### Table of minimum direct gaps for crystals of space group Cm that contain oxygen

Below are 8 crystals of space group Cm that contain oxygen with their minimum direct gaps. The values come from calculations with LDA, run in VASP. The structures were not relaxed with the method used here. They were relaxed with PBEsol first. The mean atomic mass needs no calculation. The formula alone fixes it.

```
crystal    mean atomic mass (u)  minimum direct gap (eV)
AlGaO3                    28.94                      3.3
AlInO3                    37.96                      2.2
ScAlO3                    23.99                      4.2
LuScTa2O8                 59.15                      3.7
MgZn3O4                   35.56                      1.3
HfTi3O8                   37.51                      2.5
AlGa2InO6                 37.72                      2.3
AlGa2BiO6                 47.14                      2.5
```

Sorting these crystals by mean atomic mass gives no clear order in minimum direct gap. The minimum direct gap ranges from 1.3 eV for MgZn3O4 to 4.2 eV for ScAlO3.